Results for films with (001) faces: mean nearest-neighbour distance and surface energy

Here we collect mean nearest-neighbour distance and surface energy of 14 films with (001) faces, each value calculated with PET-OMAD-S using UPET 0.3.1.

| crystal | crystal structure | film | mean nearest-neighbour distance (Å) | surface energy (J/m²) |
|---|---|---|---|---|
| WMo2(001) | Cmcm | 8.9 Å | 2.642 | 3.2 |
| Ti2N(001) | rutile | 7.5 Å | 1.981 | 2.7 |
| NbW2Si6(001) | C2/m | 9.0 Å | 2.521 | 2.7 |
| TiSi(001) | Pnma | 12.5 Å | 2.455 | 2.5 |
| CrP(001) | Pnma | 11.8 Å | 2.275 | 2.5 |
| HfTiSi4(001) | P2/c | 8.4 Å | 2.517 | 2.3 |
| TiN(001) | rock salt | 14.7 Å | 2.066 | 1.4 |
| Ti2NbN3(001) | I4/mmm | 19.2 Å | 2.093 | 1.3 |
| ZrSiO4(001) | I4_1/a | 10.5 Å | 1.735 | 1.1 |
| InN(001) | rock salt | 7.1 Å | 2.301 | 0.8 |
| LaC2(001) | I4/mmm | 16.3 Å | 1.734 | 0.8 |
| Ca2Sn(001) | Pnma | 4.8 Å | 3.098 | 0.7 |
| TaInSe2S2(001) | P2_1/c | 9.5 Å | 2.439 | 0.2 |
| SnF2(001) | P4_12_12 | 8.2 Å | 2.080 | 0.1 |

In this table the mean nearest-neighbour distance and the surface energy show no clear relation. The mean nearest-neighbour distance hardly separates CrP(001) (2.275 Å) from InN(001) (2.301 Å). The surface energy does, with 2.5 J/m² against 0.8 J/m². The surface energy is highest for WMo2(001) (3.2 J/m²) and lowest for SnF2(001) (0.1 J/m²).